## Point defects in crystals that contain nitrogen: distance to the site's neighbours, change in volume per atom and density of states near the Fermi level

The table covers 8 point defects in crystals that contain nitrogen. Its columns give the distance to the site's neighbours, change in volume per atom and density of states near the Fermi level, computed with PBEsol in the unnamed plane-wave code.

```
crystal     crystal structure                      defect  mean distance to neighbours (Å)  change in volume (%)  DOS within 0.4 eV of the Fermi level (states/eV per atom)
Mn3AgN                  P-4m2  Mg-doped, cell of 30 atoms                             2.01                   1.2                                                        0.9
ZrMoN2                  P-6m2   B-doped, cell of 36 atoms                             2.28                   0.6                                                        0.5
Ti3NbAl2N2               P3m1  Mn-doped, cell of 32 atoms                             2.05                  -1.1                                                        0.5
WN                    WC type                    12.5% La                             2.41                   7.5                                                        0.4
HfTi4N5                  R-3m                     6.67% C                             2.11                   0.4                                                        0.4
Hf4Nb2CN5                P3m1                    16.7% Sn                             2.25                   1.1                                                        0.3
Nb4N5                    I4/m                        5% P                             2.32                   2.8                                                        0.3
Ta2NbN3                 P-62c  Sb-doped, cell of 36 atoms                             2.32                   2.3                                                        0.1
```

The largest change in volume per atom belongs to WN with 12.5% La, with 7.5 %. The smallest change in volume per atom belongs to Mn-doped Ti3NbAl2N2, with -1.1 %. Crystals with a larger change in volume per atom tend to have a larger distance to the site's neighbours as well. The rule is not strict. Compare Mg-doped Mn3AgN and B-doped ZrMoN2. Mg-doped Mn3AgN has the larger change in volume per atom, 1.2 % against 0.6 %. But its distance to the site's neighbours, 2.01 Å, is smaller than the 2.28 Å of B-doped ZrMoN2.